The band gaps of 14 crystals that contain bismuth are tabulated below. I obtained them from calculations with PBE0, carried out in VASP. The crystal structures were relaxed beforehand with PBEsol. Mean atomic masses are taken from the formulas, not from the calculations.

\begin{tabular}{lrr}
\hline
crystal & band gap (eV) & mean atomic mass (u) \\
\hline
RbK2BiI6 (Fm-3m) & 4.3 & 113 \\
RbTl2BiI6 (Fm-3m) & 4.0 & 146 \\
RbLi2BiI6 (Fm-3m) & 3.8 & 107 \\
TiPbBi2O6 (R3) & 3.7 & 77 \\
NaBiS2 (R-3m) & 2.8 & 74 \\
ZrPbBi2O6 (Pmm2) & 2.6 & 81 \\
HfPbBi2O6 (Pmm2) & 2.5 & 90 \\
Sr3BiN (Pm-3m) & 1.5 & 97 \\
Sr2CaBiN (P4/mmm) & 1.2 & 88 \\
Na6BiSb (P-6m2) & 1.2 & 59 \\
SrZrPd2Bi2 (R3m) & 0.8 & 135 \\
Na6BiN (P-6m2) & 0.5 & 45 \\
TaGaCd2Bi4 (Pmm2) & 0.0 & 164 \\
TaNb3Bi2As2 (Cm) & 0.0 & 128 \\
\hline
\end{tabular}

Mean band gap: 4.0 eV for the 3 crystals that contain rubidium, 1.5 eV for the others. Knowing the mean atomic mass of a crystal in this set tells me little about its band gap.